# Crystals that contain silicon: calculated Young's modulus, Poisson's ratio and minimum optical phonon frequency

For 9 crystals that contain silicon, the table gives the Young's modulus, Poisson's ratio and minimum optical phonon frequency. These values come from calculations with PET-MAD-S 1.6+D3(BJ), carried out in UPET 0.3.1.

```
crystal,Young's modulus (GPa),Poisson's ratio,min. optical phonon at Γ (cm⁻¹)
HfSi4GeN8 (F-43m),364,0.267,186.9
Si3Ge3N8 (C2),338,0.271,182.9
ZnSiN2 (R3m),256,0.279,180.9
SiGeSn2O8 (Cmmm),328,0.274,132.7
Ru2SiGe (P2_1),189,0.300,117.3
SiSn2PbO8 (Cmmm),260,0.291,103.0
HfSiSn2O8 (Cmmm),312,0.277,85.4
SrSiAs2 (I-42d),56,0.322,64.8
MoSiN2F4 (Amm2),29,0.304,56.3
```

There is an inverse tendency here: a higher Young's modulus usually comes with a lower Poisson's ratio. The tendency does not always hold. For SiSn2PbO8 the Young's modulus is 260 GPa, for ZnSiN2 it is 256 GPa. The Poisson's ratio of SiSn2PbO8 is 0.291, which is higher than the 0.279 of ZnSiN2. Of all the crystals listed, SrSiAs2 has the highest Poisson's ratio (0.322) and HfSi4GeN8 the lowest (0.267). Among the crystals, 4 contain germanium. Their mean Poisson's ratio is 0.278, whereas that of the others is 0.295.